Using VASP at the PBE+rVV10L level, we computed the electron affinity, band gap, ionisation energy and mean nearest-neighbour distance of 6 sheets that contain sulfur. The table collects these results.

| crystal | form | electron affinity (eV) | band gap (eV) | ionisation energy (eV) | mean nearest-neighbour distance (Å) |
|---|---|---|---|---|---|
| TiS2 | single layer | 6.051 | 0.7 | 6.8 | 2.44 |
| InS | single layer | 4.608 | 1.8 | 6.4 | 2.54 |
| ZrTiSnS6 | single layer | 5.901 | 0.5 | 6.4 | 2.48 |
| ZrTiPtS6 | single layer | 5.224 | 0.9 | 6.1 | 2.44 |
| MoS2 | 5 layers | 4.351 | 1.1 | 5.4 | 2.41 |
| Sn2SeS | single layer | 3.457 | 0.9 | 4.4 | 2.68 |

- The electron affinity ranges from 3.457 eV for Sn2SeS to 6.051 eV for TiS2.
- Crystals with a larger electron affinity mostly have a higher ionisation energy as well, although this is a tendency rather than a strict rule.
- ZrTiPtS6 and InS go against this. The electron affinity is larger for ZrTiPtS6 (5.224 eV) than for InS (4.608 eV), whereas the ionisation energy of ZrTiPtS6, 6.1 eV, is lower than that of InS, 6.4 eV.
- Among the crystals that contain titanium, 3 in number, the electron affinity averages 5.725 eV. The other crystals average 4.139 eV.